For 10 crystals of space group Cmcm, the following table gives the volume per atom, minimum direct gap and formation energy. These values come from calculations with HSE06, carried out in the unnamed code.

\begin{tabular}{lrrr}
\hline
crystal & volume per atom (Å³) & minimum direct gap (eV) & formation energy (eV/atom) \\
\hline
LiBF4 & 11.194 & 10.857 & -3.104 \\
NaBF4 & 12.306 & 10.477 & -3.103 \\
MgSiO3 & 8.088 & 7.099 & -2.682 \\
AgBF4 & 14.351 & 5.449 & -2.481 \\
SrO2 & 17.359 & 4.817 & -1.892 \\
CaNiO2 & 12.548 & 3.558 & -2.053 \\
SrNiO2 & 13.947 & 3.271 & -2.051 \\
YBiSeO2 & 17.857 & 2.835 & -2.079 \\
BaNiO2 & 15.748 & 2.829 & -2.035 \\
NiPbO2 & 16.825 & 2.641 & -1.002 \\
\hline
\end{tabular}

The table suggests that the formation energy runs against the minimum direct gap, so that a larger minimum direct gap generally goes along with a lower formation energy. SrO2 and YBiSeO2 run against this tendency. SrO2 has the larger minimum direct gap (4.817 eV against 2.835 eV), while its formation energy of −1.892 eV/atom is higher than the −2.079 eV/atom of YBiSeO2.

A mean formation energy of −2.896 eV/atom is found for the 3 crystals that contain boron, against −1.971 eV/atom for all the rest. A clear group trend appears in CaNiO2 −2.053 eV/atom, SrNiO2 −2.051 eV/atom, BaNiO2 −2.035 eV/atom: as one element is exchanged for its heavier neighbour in the same group, the formation energy grows at every step.